**Results for single layers: electron affinity and ionisation energy**

Listed below are 10 single layers together with their electron affinity and ionisation energy. These values were obtained from revPBE calculations in VASP. The crystal structures used here had previously been relaxed with PBE.

| crystal | electron affinity (eV) | ionisation energy (eV) |
|---|---|---|
| GeSnSe4 | 5.4 | 5.72 |
| Zr2PtSnS8 | 5.3 | 6.31 |
| Zr2PtSnSe8 | 5.1 | 5.52 |
| Ga2TeSe | 3.7 | 5.21 |
| GaSe | 3.6 | 5.50 |
| GaTe | 3.5 | 4.99 |
| GeTe | 3.3 | 4.11 |
| GeSe | 3.3 | 4.42 |
| Ge8Te5Se3 | 3.2 | 4.21 |
| Ge4TeSe3 | 3.2 | 4.32 |

A tendency is apparent: where the ionisation energy is higher, the electron affinity is usually larger as well. One exception is Ge4TeSe3, compared with GeTe. Although the ionisation energy of Ge4TeSe3 is higher (4.32 eV against 4.11 eV), its electron affinity (3.2 eV) is smaller than that of GeTe (3.3 eV). The highest ionisation energy in the table belongs to Zr2PtSnS8 (6.31 eV). The lowest belongs to GeTe (4.11 eV). The ionisation energy is nearly the same for Zr2PtSnSe8 and GaSe (5.52 eV and 5.50 eV), but their electron affinities differ clearly, at 5.1 eV and 3.6 eV.